Results for crystals of space group P-62m: formation energy and volume per atom

The table lists the formation energy and volume per atom of 15 crystals of space group P-62m, calculated with MACE-MPA-0 in MACE 0.3.16. The mean atomic mass needed no calculation beyond the formula.

```
crystal,mean atomic mass (u),formation energy (eV/atom),volume per atom (Å³)
CoRu2,87.02,0.1096,12.891
FePdAs,79.06,-0.0467,14.484
TiCdNi,72.99,-0.0926,15.730
Ni2Ge,63.34,-0.3027,11.931
Pd2Ge,95.16,-0.5431,15.474
NbMnSi,58.64,-0.5936,14.088
Pt2Si,139.41,-0.6173,14.806
Pd2Si,80.31,-0.6882,14.458
Ta2CrN3,75.99,-0.7649,10.744
Ta2MoN3,83.31,-0.7764,10.994
Ta2WN3,97.96,-0.7939,10.970
TiOsP,89.69,-0.8584,13.872
HfMoP,101.80,-0.9818,15.561
ZrRuP,74.42,-1.1183,15.367
ZrO,53.61,-2.4614,13.142
```

Across the table, the volume per atom gave no clear indication of the formation energy. Of all entries, the formation energy was highest for CoRu2 (0.1096 eV/atom) and lowest for ZrO (-2.4614 eV/atom). For Ta2CrN3 -0.7649 eV/atom, Ta2MoN3 -0.7764 eV/atom, Ta2WN3 -0.7939 eV/atom, the formation energy went down with each step down the group.